Listed below are 7 crystals of space group I-4m2 together with their mean nearest-neighbour distance, density and formation energy. The values come from MACE-MPA-0 calculations performed in MACE.

```json
[
  {"crystal": "InSb", "mean nearest-neighbour distance (Å)": 3.066, "density (g/cm³)": 7.0, "formation energy (eV/atom)": -0.0049},
  {"crystal": "MnNi2Pd", "mean nearest-neighbour distance (Å)": 2.612, "density (g/cm³)": 9.1, "formation energy (eV/atom)": -0.0851},
  {"crystal": "Ga2InSb2P", "mean nearest-neighbour distance (Å)": 2.589, "density (g/cm³)": 5.2, "formation energy (eV/atom)": -0.1657},
  {"crystal": "YSc2Ga4InN8", "mean nearest-neighbour distance (Å)": 2.040, "density (g/cm³)": 5.2, "formation energy (eV/atom)": -0.7466},
  {"crystal": "CO2", "mean nearest-neighbour distance (Å)": 1.404, "density (g/cm³)": 2.9, "formation energy (eV/atom)": -1.0592},
  {"crystal": "GeO2", "mean nearest-neighbour distance (Å)": 1.765, "density (g/cm³)": 3.2, "formation energy (eV/atom)": -1.7906},
  {"crystal": "SiO2", "mean nearest-neighbour distance (Å)": 1.629, "density (g/cm³)": 1.6, "formation energy (eV/atom)": -2.9538}
]
```

The formation energies range from −2.9538 eV/atom for SiO2 to −0.0049 eV/atom for InSb. Crystals with a higher density tend to have a higher formation energy as well, although the trend is not without exceptions. One departure concerns MnNi2Pd and InSb. The density is 9.1 g/cm³ for MnNi2Pd and 7.0 g/cm³ for InSb, while the formation energy is −0.0851 eV/atom and −0.0049 eV/atom respectively, so the formation energy of MnNi2Pd is lower despite the higher density. For the 3 entries that contain oxygen, the formation energy averages −1.9345 eV/atom. The corresponding mean for the other entries is −0.2506 eV/atom.